**Table of density and mean nearest-neighbour distance for crystals of four elements**

Here we list density and mean nearest-neighbour distance for 14 crystals of four elements. The calculations used r2SCAN+SOC and were run in the unnamed plane-wave code. The mean atomic mass is given by the formula of each crystal. It is not a result of the calculations.

| crystal | structure | density (g/cm³) | mean atomic mass (u) | mean nearest-neighbour distance (Å) |
|---|---|---|---|---|
| HfTi2WSi4 | Pm | 7.90 | 71 | 2.48 |
| ZrHf2TiO8 | I-4 | 7.89 | 52 | 1.97 |
| Sr2HfSnO6 | Fm-3m | 6.91 | 57 | 2.21 |
| SrBiIO2 | Cmcm | 6.48 | 91 | 2.54 |
| ZrZn4As2N2 | P4/mmm | 6.37 | 59 | 2.21 |
| ZrHfTi2Si4 | Pm | 6.19 | 60 | 2.53 |
| ZrCdCu2Te4 | Aem2 | 5.75 | 105 | 2.62 |
| Li2NbBiO6 | P4/m | 5.69 | 41 | 2.07 |
| BaNaNb2O6 | P4/mmm | 5.61 | 44 | 2.18 |
| Ga3BAs3N | Cm | 5.41 | 57 | 2.04 |
| TiNbAlC | P-3m1 | 5.25 | 45 | 2.33 |
| ZnSiSbAs | I2_12_12_1 | 4.94 | 73 | 2.47 |
| Sr2SnSbP2 | P4mm | 4.59 | 80 | 2.66 |
| Al5Ga2Sb2As5 | R3m | 4.32 | 64 | 2.49 |

Knowing the mean nearest-neighbour distance of a crystal here does not help predict its density. 4 crystals in the table contain hafnium. Their mean density is 7.22 g/cm³, against 5.44 g/cm³ for the rest. The highest density belongs to HfTi2WSi4 (7.90 g/cm³). The lowest density belongs to Al5Ga2Sb2As5 (4.32 g/cm³). The mean nearest-neighbour distance is almost equal for HfTi2WSi4 and Al5Ga2Sb2As5, at 2.48 Å and 2.49 Å. The density is not: 7.90 g/cm³ for HfTi2WSi4, 4.32 g/cm³ for Al5Ga2Sb2As5.